Below are 11 crystals that contain oxygen with their band gap, effective hole mass and effective electron mass. The values come from calculations with PW91, run in GPAW. The crystal structures were relaxed beforehand with a different method, PBEsol. Mean atomic mass is fixed by the formula. It is not an output of the calculations.

```
crystal            band gap (eV)  hole mass (mₑ)  electron mass (mₑ)  mean atomic mass (u)
Li2TaPO6 (R3)                3.5           2.266               1.326                    32
Sc2AsPO8 (I-4m2)             4.0           2.849               0.862                    27
LaTaO4 (P-4m2)               2.0           4.689               0.842                    64
SrLaInO4 (I4mm)              2.9           0.726               0.771                    58
Li4TeO5 (P-1)                2.9           2.357               0.675                    24
ScInCu2O4 (P312)             1.3           3.228               0.623                    44
ZrGe2SnO6 (I4mm)             1.6           2.019               0.575                    45
HfSi2GeO8 (I-4m2)            1.6           2.036               0.381                    36
Ga2O3 (P3_121)               1.8           3.156               0.301                    37
SiGe2SnO8 (Imm2)             1.6           1.360               0.246                    35
GeSn3O8 (P-4m2)              0.8           2.462               0.221                    46
```

The effective electron mass is largest for Li2TaPO6 (1.326 mₑ) and smallest for GeSn3O8 (0.221 mₑ). The band gap and the effective electron mass tend to rise together. A larger band gap mostly goes with a larger effective electron mass. One exception is Ga2O3. It has a larger band gap than ScInCu2O4 (1.8 eV against 1.3 eV), but a smaller effective electron mass (0.301 mₑ against 0.623 mₑ). Among the crystals, 4 contain germanium. On average, their effective electron mass is 0.356 mₑ. The remaining crystals average 0.771 mₑ.